Crystals that contain chlorine and their calculated bulk modulus, shear modulus and volume per atom

The table lists the bulk modulus, shear modulus and volume per atom of 12 crystals that contain chlorine. All values were calculated with PET-OMat-S in UPET.

| crystal | bulk modulus (GPa) | shear modulus (GPa) | volume per atom (Å³) |
|---|---|---|---|
| Li4NCl (R-3m) | 39.5 | 29.9 | 12.684 |
| CaCdPCl (Pmm2) | 39.2 | 22.3 | 24.301 |
| Na3LiBrCl3 (R3m) | 17.3 | 4.2 | 29.103 |
| CdPb2Cl6 (P-31m) | 32.4 | 10.8 | 30.089 |
| Na4MnNiCl8 (P2/m) | 27.3 | 12.3 | 22.447 |
| Na5I2Cl3 (C2/m) | 17.9 | 10.5 | 27.906 |
| Cu3BrCl2 (Immm) | 59.2 | 10.3 | 17.582 |
| Sc2Mn2N3Cl3 (P-6m2) | 51.6 | 21.7 | 16.284 |
| V4HCl (P-1) | 112.0 | 52.5 | 12.322 |
| Cs2ZrPCl (P-6m2) | 22.8 | 7.3 | 40.595 |
| Sr4H4BrCl3 (I4mm) | 35.9 | 22.2 | 20.614 |
| Sr2SbCl (P3m1) | 22.8 | 7.2 | 40.623 |

The bulk modulus ranges from 17.3 GPa for Na3LiBrCl3 to 112.0 GPa for V4HCl. In most cases, a larger volume per atom goes with a lower bulk modulus. One exception concerns Sr2SbCl and Na3LiBrCl3. Of the two, Sr2SbCl has the larger volume per atom, at 40.623 Å³ compared with 29.103 Å³. Its bulk modulus of 22.8 GPa is nevertheless higher than the 17.3 GPa found for Na3LiBrCl3. Crystals that contain sodium number 3 in this table. Their mean bulk modulus is 20.8 GPa, compared with 46.2 GPa for the others.